## Crystals of space group P4/mmm compared by mean nearest-neighbour distance and density

Below are mean nearest-neighbour distance and density of 16 crystals of space group P4/mmm. None of the values is measured. They were computed in GPAW with PBE. Mean atomic mass comes from the chemical formula, not from the calculations.

```
crystal     mean nearest-neighbour distance (Å)  mean atomic mass (u)  density (g/cm³)
CaFeO2                                    2.079                 31.98            4.418
RbMg2AgF6                                 2.181                 35.59            4.423
K2FeCuCl6                                 2.616                 41.03            2.811
Al4CuRu                                   2.544                 45.42            4.465
Ba2NbAlO6                                 2.148                 49.05            6.172
ZrAl                                      2.993                 59.10            5.093
AlCo6Mo                                   2.510                 59.57            8.723
K2ICl                                     3.423                 60.14            2.486
CaOsSeO2                                  2.260                 68.26            6.781
MgScAg2                                   2.938                 71.25            6.060
Ca2ZnCdSe4                                2.895                 71.73            4.897
Rb2ScAgBr6                                2.906                 80.32            3.890
ZnSnSe2                                   3.004                 85.51            6.547
AlPb                                      3.238                117.09            7.709
CsRbAu2                                   3.680                153.08            6.448
PtIr                                      2.764                193.65           21.413
```

Sorting by mean atomic mass roughly sorts by mean nearest-neighbour distance too. The crystals with a higher mean atomic mass mostly show a larger mean nearest-neighbour distance. PtIr goes against this trend. Its mean atomic mass is higher than that of K2ICl, 193.65 u against 60.14 u. Yet its mean nearest-neighbour distance is smaller, 2.764 Å against 3.423 Å. Compare AlCo6Mo and K2ICl. Their mean atomic masses are 59.57 u and 60.14 u, nearly equal. Their mean nearest-neighbour distances are 2.510 Å and 3.423 Å, clearly apart. At the top of the mean nearest-neighbour distance range is CsRbAu2, with 3.680 Å. At the bottom is CaFeO2, with 2.079 Å. With PBE, volumes usually exceed measured ones slightly. Densities fall slightly below measured values.